For 15 films with (110) faces, the surface energy, minimum direct gap and electron affinity were calculated with PBE using VASP 6.6.1. The results are given in the table below.

```
crystal         crystal structure    film  surface energy (J/m²)  minimum direct gap (eV)  electron affinity (eV)
CaHF(110)            half-Heusler  11.6 Å                    0.5                      4.2                    0.97
NaC(110)                 I4_1/acd  12.0 Å                    0.4                      3.2                    1.69
GaN(110)              zinc blende   8.0 Å                    1.7                      1.5                    4.32
CdSe(110)             zinc blende  10.9 Å                    0.3                      1.2                    4.46
LiH(110)                rock salt   5.7 Å                    0.7                      3.4                    1.15
LiGaS2(110)                 I-42d   8.0 Å                    0.5                      2.8                    3.58
ScAl2GaN4(110)               P4mm   8.6 Å                    0.9                      1.1                    3.04
ZnTe(110)             zinc blende  17.5 Å                    0.2                      1.4                    3.76
RbKIBr(110)                P4/mmm   3.5 Å                    0.1                      3.9                    1.67
CsKTe3(110)                Cmc2_1  13.9 Å                    0.1                      0.7                    3.63
Rb2KScH6(110)               Fm-3m   9.7 Å                    0.3                      2.7                    2.04
Ga2O3(110)                   C2/m   9.0 Å                    1.3                      1.8                    5.03
CdS(110)              zinc blende  16.5 Å                    0.3                      1.4                    4.63
Li3As(110)                  Fm-3m  15.2 Å                    0.7                      1.1                    2.82
LaB5C(110)                   P4mm   5.9 Å                    2.0                      0.5                    4.42
```

A comparison of the electron affinity with the surface energy revealed no systematic connection for these crystals. With 4.46 eV and 4.42 eV, CdSe(110) and LaB5C(110) hardly differed in electron affinity. Their surface energy, however, was 0.3 J/m² and 2.0 J/m².